### A table of crystals that contain carbon with their electron–phonon coupling constant and c-axis Drude plasma energy

We consider 9 crystals that contain carbon. Their electron–phonon coupling constant and c-axis Drude plasma energy, given in the table, are results of PBEsol calculations carried out in the unnamed code.

```
crystal,electron–phonon coupling λ,c-axis Drude plasma energy (eV)
NbAlC (R3m),0.251,3.390
TaV2CN2 (P3m1),0.277,1.279
HfVMoC2 (R3m),0.324,3.712
Hf2TiC2N (P3m1),0.332,4.279
Ta3C2 (R-3m),0.343,6.335
ZrVWC2 (R3m),0.363,4.157
LaRh2B2C (I4/mmm),0.386,3.704
WMoC (I4_1md),0.462,4.604
Ta2NbC3 (P-3m1),0.761,7.470
```

The largest electron–phonon coupling constant in the table belongs to Ta2NbC3 (0.761), the smallest to NbAlC (0.251). On the whole, crystals with a larger electron–phonon coupling constant also have a higher c-axis Drude plasma energy. The tendency does not hold in every case. Compare LaRh2B2C and Hf2TiC2N: the former has the larger electron–phonon coupling constant (0.386 against 0.332), but its c-axis Drude plasma energy is lower (3.704 eV against 4.279 eV).